## Crystals that contain iron: net spin moment per atom and degree of spin polarisation near the Fermi level

Let us work through a set of 12 crystals that contain iron. Their net spin moment per atom and degree of spin polarisation near the Fermi level were calculated with the unnamed plane-wave code at the r2SCAN level and are listed below. Keep in mind that the geometries come from an earlier relaxation with PBEsol. Unlike the other columns, the mean atomic mass was not calculated with the method above but worked out from the formula.

| crystal | mean atomic mass (u) | net moment per atom (μB) | degree of spin polarisation (%) |
|---|---|---|---|
| FeIr3Sn4 (R3) | 138.42 | 0.2 | 44.1 |
| Fe2Co3Ni3 (Pmmm) | 58.07 | 1.6 | 62.4 |
| Y2MnFePb2 (P-4m2) | 117.17 | 1.1 | 62.3 |
| Fe2CoPd (P4/mmm) | 69.26 | 2.0 | 29.4 |
| FeNi3 (Cu3Au type) | 57.98 | 1.3 | 59.0 |
| FeNi3B4 (Pm) | 34.40 | 0.2 | 21.1 |
| InFe3Cu4 (Pmmm) | 67.07 | 1.0 | 48.5 |
| Ba2FeHgS4 (P4/mmm) | 82.42 | 0.4 | 79.1 |
| InFe3Rh4 (Pmmm) | 86.75 | 1.7 | 77.2 |
| Fe4Co4CN (P4/mmm) | 48.51 | 1.7 | 71.6 |
| InFe3Ir4 (Pmmm) | 131.40 | 1.7 | 76.0 |
| MgFeO2 (R-3m) | 28.04 | 1.0 | 100.0 |

If we sort by degree of spin polarisation near the Fermi level, MgFeO2 comes out on top with 100.0 % and FeNi3B4 ends up last with 21.1 %. Plotting net spin moment per atom against degree of spin polarisation near the Fermi level for this table would show a scatter without a clear trend.